Comparing density of states near the Fermi level and defect formation energy among point defects in crystals that contain silicon

The table below lists the calculated density of states near the Fermi level and defect formation energy of 11 point defects in crystals that contain silicon, obtained with r2SCAN in the unnamed plane-wave code.

| crystal | crystal structure | defect | DOS within 0.4 eV of the Fermi level (states/eV per atom) | defect formation energy (eV) |
|---|---|---|---|---|
| CoNi3MoSi7 | R3m | Co interstitial, cell of 37 atoms | 0.4 | -0.48 |
| Ni5Pt2IrSi8 | Pm | Pt-on-Ni antisite (site 4 of 5), cell of 32 atoms | 0.2 | -0.41 |
| CoSi2 | fluorite | Co interstitial, cell of 25 atoms | 0.3 | -0.12 |
| Zr2SiC | Pmc2_1 | H interstitial, cell of 33 atoms | 0.3 | 0.19 |
| Si2Pb3C | I-4m2 | Pb vacancy (next to 4 Si), cell of 29 atoms | 0.2 | 0.20 |
| HfTa2Si6 | C222 | N interstitial, cell of 37 atoms | 0.3 | 0.79 |
| HfTiIr2Si4 | Pm | Hf vacancy, cell of 31 atoms | 0.5 | 1.17 |
| ZrPt3Si4 | Pm | Pt vacancy (site 1 of 3), cell of 31 atoms | 0.4 | 1.27 |
| HfReSi | P-62m | Hf-on-Re antisite, cell of 27 atoms | 0.3 | 1.62 |
| Si2Ge9C | P3m1 | Ge vacancy (site 7 of 9), cell of 47 atoms | 0.1 | 2.08 |
| CaAl8Au4Si | P4mm | Au vacancy (site 3 of 4), cell of 27 atoms | 0.3 | 3.18 |

The defect formation energy does not follow the density of states near the Fermi level in any clear way across this set. The highest defect formation energy in the table belongs to the Au vacancy in CaAl8Au4Si (3.18 eV), and the lowest to the Co interstitial in CoNi3MoSi7 (-0.48 eV). The energies below are for neutral defects, where atoms are exchanged with the pure elements.